## Crystals of space group R3m: density, volume per atom and formation energy

I calculated the density, volume per atom and formation energy for 11 crystals of space group R3m with PBE, using GPAW 26.7.0, and list the results below. The mean atomic mass column comes from the formula alone, not from the calculations.

| crystal | density (g/cm³) | mean atomic mass (u) | volume per atom (Å³) | formation energy (eV/atom) |
|---|---|---|---|---|
| Al3GaSbAs3 | 4.1 | 62.15 | 25.2 | −0.356 |
| MgSnAs2 | 4.3 | 73.21 | 28.6 | −0.263 |
| Sb7As | 6.3 | 115.91 | 30.7 | 0.014 |
| Zr2MnCoSe2 | 7.5 | 75.71 | 16.8 | −0.522 |
| Si3Ge5Sn2 | 4.5 | 68.48 | 25.1 | 0.088 |
| MgZnO2 | 4.1 | 30.42 | 12.3 | −2.008 |
| TiCoSi2Ge2 | 5.4 | 51.37 | 15.7 | −0.274 |
| Cu2BiCl | 6.8 | 92.88 | 22.6 | −0.037 |
| Y2HgP2Br2 | 4.7 | 85.74 | 30.3 | −1.134 |
| Cu3TeS3Cl | 4.5 | 56.23 | 20.7 | −0.237 |
| GeSnPb2 | 6.9 | 151.44 | 36.3 | 0.201 |

As a rule, a larger volume per atom goes with a higher mean atomic mass in this table, with some exceptions. Al3GaSbAs3 and Zr2MnCoSe2 go against this: Al3GaSbAs3 has the larger volume per atom of the two (25.2 Å³ against 16.8 Å³), yet its mean atomic mass is lower (62.15 u against 75.71 u).